Point defects in crystals that contain strontium, calculated change in volume per atom and substitution energy

Listed here are 14 point defects in crystals that contain strontium with their change in volume per atom and substitution energy. I obtained every value from PBEsol calculations run in VASP 6.6.1.

| crystal | crystal structure | defect | change in volume (%) | substitution energy (eV) |
|---|---|---|---|---|
| SrCaOsH6 | F-43m | Co-doped, cell of 36 atoms | −1.979 | 0.905 |
| SrPt2 | cubic Laves | Ta-doped, cell of 24 atoms | −1.524 | 3.205 |
| SrF2 | fluorite | Na-doped, cell of 24 atoms | −0.521 | 7.160 |
| KSrNbPO6 | F-43m | Ta-doped, cell of 40 atoms | 0.109 | −0.004 |
| SrPd2 | cubic Laves | Ag-doped, cell of 24 atoms | 1.018 | 0.490 |
| Sr2TaAlO6 | C2/m | Mg-doped, cell of 40 atoms | 1.881 | 3.382 |
| SrAl2GaAs | P3m1 | Si-doped, cell of 30 atoms | −0.482 | −0.304 |
| BaSrBi6 | P4/mmm | Ca-doped, cell of 32 atoms | −1.060 | 0.302 |
| Sr2TiTaO6 | P4/mmm | Na-doped, cell of 40 atoms | −0.645 | 1.593 |
| Sr2PH | P3m1 | Ca-doped, cell of 36 atoms | −0.822 | 0.157 |
| SrTiO3 | I4/mcm | Y-doped, cell of 40 atoms | 3.920 | 2.846 |
| SrZn2P2 | P-3m1 | As-doped, cell of 30 atoms | 0.806 | 0.152 |
| SrAl4 | I4/mmm | La-doped, cell of 25 atoms | −0.994 | −0.521 |
| BaSrZrHfO6 | P4/mmm | La-doped, cell of 40 atoms | 3.656 | 4.864 |

The substitution energy and the change in volume per atom do not follow each other in any clear way here. All defects here are neutral. Their energies refer to atoms exchanged with the pure elements.